## Calculated maximum atomic spin moment, maximum shift of a host atom and outward shift of the neighbours for point defects in crystals that contain cobalt

The maximum atomic spin moment, maximum shift of a host atom and outward shift of the neighbours given here for 21 point defects in crystals that contain cobalt were obtained by calculation, using PBE as implemented in the unnamed plane-wave code.

\begin{tabular}{lrrrrr}
\hline
crystal & crystal structure & defect & max. spin moment of an atom (μB) & max. shift of a host atom (Å) & mean outward shift of neighbours (Å) \\
\hline
ScTaFeCo & P4mm & Sc vacancy, cell of 31 atoms & 0.8 & 0.194 & -0.02 \\
MgCo2O4 & spinel & Co vacancy, cell of 27 atoms & 0.4 & 0.296 & 0.21 \\
CoCO3 & R-3c & O vacancy, cell of 39 atoms & 2.5 & 0.531 & -0.21 \\
Al2CoNi & P4/mmm & Al vacancy, cell of 31 atoms & 0.3 & 0.064 & -0.02 \\
CoO & R-3m & O vacancy, cell of 27 atoms & 2.3 & 0.187 & -0.17 \\
LiCoO2 & R-3m & Co-on-Li antisite, +2\% biaxial strain in the (0001) plane, cell of 28 atoms & 1.8 & 0.055 & -0.04 \\
CoNiPt & P3m1 & Co-on-Ni antisite, cell of 27 atoms & 1.9 & 0.019 & -0.01 \\
NaCo5O3F5 & Cm & Co vacancy (next to 4 F and 2 O), cell of 27 atoms & 2.5 & 0.417 & 0.13 \\
Co2Cu & I4/mmm & Cu vacancy, cell of 26 atoms & 1.7 & 0.041 & -0.02 \\
Ti4Co7Ge6 & Im-3m & Co-on-Ti antisite, cell of 34 atoms & 1.6 & 0.088 & -0.04 \\
FeCo & C2/m & Co vacancy (14-fold site), cell of 23 atoms & 2.8 & 0.070 & -0.03 \\
MnCoNi6 & P4/mmm & Mn vacancy, cell of 31 atoms & 3.3 & 0.054 & -0.04 \\
V2CoNiSi2 & P-4m2 & Co vacancy, cell of 23 atoms & 0.0 & 0.287 & -0.14 \\
CoCl2 & – & Co vacancy, sheet, cell of 35 atoms & 2.6 & 0.150 & 0.14 \\
V3Co2NiSi3 & P3m1 & Si vacancy (next to 4 Co), cell of 35 atoms & 0.6 & 0.668 & -0.19 \\
Fe4CoNi3 & Cmmm & Ni-on-Fe antisite, cell of 32 atoms & 2.7 & 0.031 & -0.01 \\
MnFe2Co6Si3 & I4/mmm & Co vacancy (next to 4 Fe and 4 Si), cell of 23 atoms & 3.0 & 0.124 & -0.08 \\
CoCu6Pt & P4/mmm & Cu-on-Pt antisite, cell of 32 atoms & 1.5 & 0.039 & -0.03 \\
Co2Ni2SiGe & Pm & Co-on-Ge antisite (next to 6 Co and 4 Ni), cell of 24 atoms & 1.9 & 0.107 & -0.02 \\
MgCoO2 & Pmn2\_1 & Co vacancy, cell of 31 atoms & 2.4 & 0.365 & 0.30 \\
CoPdO2 & R-3m & Co vacancy, cell of 27 atoms & 0.2 & 0.117 & 0.11 \\
\hline
\end{tabular}

There is no clear connection between the maximum atomic spin moment and the maximum shift of a host atom among these crystals. Of all crystals in the table, the Mn vacancy in MnCoNi6 has the largest maximum atomic spin moment (3.3 μB) and the Co vacancy in V2CoNiSi2 the smallest (0.0 μB).